**Computed minimum direct gaps of some crystals that contain phosphorus**

Here we compare 18 crystals that contain phosphorus by their minimum direct gaps. The values are not measured but calculated, with PBE in GPAW. The crystal structures had been relaxed beforehand with another method, LDA. The mean atomic mass is not a result of the calculations. It follows directly from the chemical formula.

| crystal | mean atomic mass (u) | minimum direct gap (eV) |
|---|---|---|
| GaPO4 (P3_121) | 27.45 | 5.008 |
| GaPO4 (C222_1) | 27.45 | 4.792 |
| Li2PCl5 (I4/m) | 27.76 | 0.529 |
| Sr3P2O8 (R-3m) | 34.83 | 6.121 |
| GaBP2 (R3m) | 35.62 | 1.324 |
| AlGa3P4 (Cm) | 45.01 | 1.586 |
| Al6As5P (P3m1) | 47.29 | 2.123 |
| GaP (zinc blende) | 50.35 | 2.195 |
| GaP (R-3m) | 50.35 | 1.348 |
| Al6Sb2As3P (Pmm2) | 55.10 | 0.849 |
| Ga2AsP (P3m1) | 61.34 | 1.145 |
| ZnSnP2 (I-42d) | 61.51 | 1.034 |
| AlInAsP (R3m) | 61.92 | 1.015 |
| K5AuAsP (P6_3mc) | 62.29 | 0.788 |
| GaIn3P4 (P-43m) | 67.26 | 1.007 |
| GaIn2AsP2 (Imm2) | 72.71 | 0.750 |
| Os2P2NCl (Pc) | 81.98 | 0.502 |
| InCuPI (R3m) | 84.06 | 0.676 |

On the whole, the mean atomic mass is lower where the minimum direct gap is larger, though the tendency is not without exceptions. The tendency has exceptions. One is Ga2AsP, which has a larger minimum direct gap than Li2PCl5 (1.145 eV against 0.529 eV) but a mean atomic mass of 61.34 u, higher than the 27.76 u of Li2PCl5.

Among the crystals listed, 3 contain oxygen. Their minimum direct gap averages 5.307 eV, compared with 1.125 eV for the others. No crystal in the table exceeds Sr3P2O8 in minimum direct gap, which reaches 6.121 eV there, and none falls below Os2P2NCl, at 0.502 eV.